Included here are 12 niobium-doped crystals, each with its maximum gap near the Fermi level and change in volume per atom. The calculations were carried out in VASP 6.6.1 at the rev-vdW-DF2 level.

```
crystal    crystal structure                                                                defect  max. gap near the Fermi level (eV)  change in volume (%)
WMoS4                  P-6m2                                            Nb-doped, cell of 24 atoms                                0.76                 0.251
MoS2                P6_3/mmc                                            Nb-doped, cell of 24 atoms                                0.53                 0.288
WMoTeSe3                P3m1                                            Nb-doped, cell of 36 atoms                                0.38                 0.218
W2TeSe3                 P3m1                                            Nb-doped, cell of 24 atoms                                0.66                 0.379
WMoSeS3                 P3m1                                            Nb-doped, cell of 24 atoms                                0.58                 0.243
WMoTe4                 P-6m2                                            Nb-doped, cell of 24 atoms                                0.51                 0.352
MoSe2               P6_3/mmc  Nb-doped, +3.6% biaxial strain in the (0001) plane, cell of 24 atoms                                0.40                -0.611
WMoTe2Se2              P-6m2                                            Nb-doped, cell of 24 atoms                                0.41                -0.029
WMoSe4                 P-3m1                                            Nb-doped, cell of 36 atoms                                0.55                 0.334
WTeSe                  P-6m2  Nb-doped, −0.5% biaxial strain in the (0001) plane, cell of 24 atoms                                0.47                 0.556
W2TeSeS2                P3m1                                            Nb-doped, cell of 24 atoms                                0.22                 0.639
WMo3Se8                P-6m2                                            Nb-doped, cell of 36 atoms                                0.60                 0.301
```

Within this table, maximum gap near the Fermi level and change in volume per atom show no clear relationship. The values of maximum gap near the Fermi level span from 0.22 eV (Nb-doped W2TeSeS2) up to 0.76 eV (Nb-doped WMoS4). The 6 crystals that contain tellurium have a mean maximum gap near the Fermi level of 0.44 eV. For the remaining entries the mean is 0.57 eV.